Listed are 8 films that contain lanthanum with their mean nearest-neighbour distance, work function and surface energy, as calculated in VASP with PBE.

\begin{tabular}{lrrrrr}
\hline
crystal & crystal structure & film & mean nearest-neighbour distance (Å) & work function (eV) & surface energy (J/m²) \\
\hline
LaC2(110) & I4/mmm & 5.6 Å & 1.75 & 2.2 & 0.559 \\
LaAs(001) & rock salt & 12.4 Å & 3.04 & 3.7 & 0.559 \\
Na2La2Sb2O(100) & Imm2 & 7.0 Å & 2.68 & 3.1 & 0.580 \\
LaHg(110) & CsCl type & 5.5 Å & 3.24 & 3.0 & 0.721 \\
LaAlGe(110) & I4\_1md & 6.2 Å & 2.70 & 3.5 & 0.929 \\
LaSi(100) & Cmcm & 11.5 Å & 2.78 & 3.4 & 1.244 \\
LaAl3Cu(100) & I4mm & 6.5 Å & 2.63 & 3.8 & 1.267 \\
LaPd2Si2(100) & I4/mmm & 4.3 Å & 2.53 & 3.9 & 1.294 \\
\hline
\end{tabular}

Of the crystals listed, LaHg(110) had the largest mean nearest-neighbour distance, 3.24 Å, and LaC2(110) the smallest mean nearest-neighbour distance, 1.75 Å. In this set, mean nearest-neighbour distance and surface energy appeared unrelated. A similar mean nearest-neighbour distance (2.68 Å for Na2La2Sb2O(100), 2.70 Å for LaAlGe(110)) did not mean a similar surface energy, which came out as 0.580 J/m² and 0.929 J/m².